We report the electron affinity, mean nearest-neighbour distance, minimum direct gap and ionisation energy of 9 films with (001) faces. Each value was calculated with PBEsol, as implemented in VASP.

```json
[
  {"crystal": "CsCl(001)", "crystal structure": "rock salt", "film": "6.9 Å", "electron affinity (eV)": 1.1, "mean nearest-neighbour distance (Å)": 3.369, "minimum direct gap (eV)": 4.74, "ionisation energy (eV)": 5.8},
  {"crystal": "SrO(001)", "crystal structure": "rock salt", "film": "7.7 Å", "electron affinity (eV)": 1.2, "mean nearest-neighbour distance (Å)": 2.511, "minimum direct gap (eV)": 2.47, "ionisation energy (eV)": 3.6},
  {"crystal": "RbBr(001)", "crystal structure": "rock salt", "film": "6.8 Å", "electron affinity (eV)": 1.5, "mean nearest-neighbour distance (Å)": 3.373, "minimum direct gap (eV)": 4.33, "ionisation energy (eV)": 5.9},
  {"crystal": "Sc2AlN3(001)", "crystal structure": "I4/mmm", "film": "6.5 Å", "electron affinity (eV)": 2.4, "mean nearest-neighbour distance (Å)": 2.048, "minimum direct gap (eV)": 0.64, "ionisation energy (eV)": 3.0},
  {"crystal": "BaLaHfBiO6(001)", "crystal structure": "–", "film": "9 Å, Bi at the surface", "electron affinity (eV)": 2.5, "mean nearest-neighbour distance (Å)": 2.160, "minimum direct gap (eV)": 2.98, "ionisation energy (eV)": 5.3},
  {"crystal": "ScAlN2(001)", "crystal structure": "I4_1/amd", "film": "8.3 Å", "electron affinity (eV)": 2.6, "mean nearest-neighbour distance (Å)": 2.046, "minimum direct gap (eV)": 1.23, "ionisation energy (eV)": 3.8},
  {"crystal": "ScGaO3(001)", "crystal structure": "Pnma", "film": "10.0 Å", "electron affinity (eV)": 3.6, "mean nearest-neighbour distance (Å)": 1.970, "minimum direct gap (eV)": 2.87, "ionisation energy (eV)": 6.4},
  {"crystal": "TiO2(001)", "crystal structure": "Pnma", "film": "4.5 Å", "electron affinity (eV)": 4.2, "mean nearest-neighbour distance (Å)": 1.850, "minimum direct gap (eV)": 2.22, "ionisation energy (eV)": 6.4},
  {"crystal": "ZnO(001)", "crystal structure": "rock salt", "film": "12.8 Å", "electron affinity (eV)": 4.4, "mean nearest-neighbour distance (Å)": 2.127, "minimum direct gap (eV)": 2.20, "ionisation energy (eV)": 5.2}
]
```

The largest mean nearest-neighbour distance in the set belongs to RbBr(001), at 3.373 Å, while TiO2(001) has the smallest mean nearest-neighbour distance, at 1.850 Å. Where the mean nearest-neighbour distance is larger, the electron affinity is usually smaller.

Compared with ScAlN2(001), ZnO(001) has a larger mean nearest-neighbour distance (2.127 Å against 2.046 Å) but a larger electron affinity (4.4 eV against 2.6 eV), contrary to the trend. The mean nearest-neighbour distance of BaLaHfBiO6(001) (2.160 Å) is close to that of ZnO(001) (2.127 Å), whereas their electron affinity differs clearly, 2.5 eV compared with 4.4 eV.